Band gap and effective electron mass of crystals that contain selenium

Listed here are 7 crystals that contain selenium together with their band gap and effective electron mass, each obtained from a PBE+D4 calculation in CP2K. Before these calculations, each structure was relaxed with PBE.

\begin{tabular}{lrrr}
\hline
crystal & structure & band gap (eV) & electron mass (mₑ) \\
\hline
Au2BiSbSe4 & Cc & 0.722 & 0.348 \\
Ga2Se2S & P1 & 1.024 & 0.161 \\
AlInHgSe2O2 & C2 & 0.828 & 0.242 \\
MgCd5Se3S3 & P3m1 & 0.813 & 0.108 \\
Ga4SeS5 & P1 & 1.319 & 0.211 \\
AlInHgTe2Se2 & C2 & 0.809 & 0.119 \\
Ga4Se3S3 & P1 & 1.070 & 0.174 \\
\hline
\end{tabular}

Within this table there is no discernible connection between the effective electron mass and the band gap. Taking only the 4 crystals that contain sulfur, the effective electron mass averages 0.164 mₑ, whereas the others average 0.236 mₑ.